# Calculated values: basal-plane lattice thermal conductivity at 300 K and mean nearest-neighbour distance of crystals of space group I-4m2

Calculations with PET-MAD-S 1.6+D3(BJ) in UPET 0.3.1 supplied the basal-plane lattice thermal conductivity at 300 K and mean nearest-neighbour distance of the 13 crystals of space group I-4m2 shown in the table.

| crystal | basal-plane lattice thermal conductivity at 300 K (W/(m K)) | mean nearest-neighbour distance (Å) |
|---|---|---|
| Ga3In2N5 | 94.39 | 1.9955 |
| B3AsN2 | 72.03 | 1.6795 |
| AlB2Sb3 | 66.04 | 2.3580 |
| Be8Se5S3 | 61.68 | 2.1466 |
| Ga3In2P5 | 50.01 | 2.3988 |
| AlGa2Sb3 | 40.67 | 2.6484 |
| Ga3In2As5 | 19.90 | 2.4925 |
| ZrHfSi2O8 | 16.00 | 1.7041 |
| AlIn2Sb3 | 12.29 | 2.7409 |
| Mg3Te2Se | 12.24 | 2.6835 |
| Mg3Te2S | 12.24 | 2.6276 |
| Cd3Te2Se | 3.93 | 2.7419 |
| Cd3Te2S | 3.42 | 2.6929 |

The mean nearest-neighbour distance ranges from 1.6795 Å for B3AsN2 to 2.7419 Å for Cd3Te2Se. A larger mean nearest-neighbour distance tends to go with a lower basal-plane lattice thermal conductivity at 300 K, although not in every case. One departure from the trend concerns AlB2Sb3 and ZrHfSi2O8. The mean nearest-neighbour distance is 2.3580 Å for AlB2Sb3 and 1.7041 Å for ZrHfSi2O8, while the basal-plane lattice thermal conductivity at 300 K is 66.04 W/(m K) and 16.00 W/(m K) respectively, so the basal-plane lattice thermal conductivity at 300 K of AlB2Sb3 is higher. Replacing one element by the heavier members of its group raises the mean nearest-neighbour distance at every step: Ga3In2N5 1.9955 Å, Ga3In2P5 2.3988 Å, Ga3In2As5 2.4925 Å.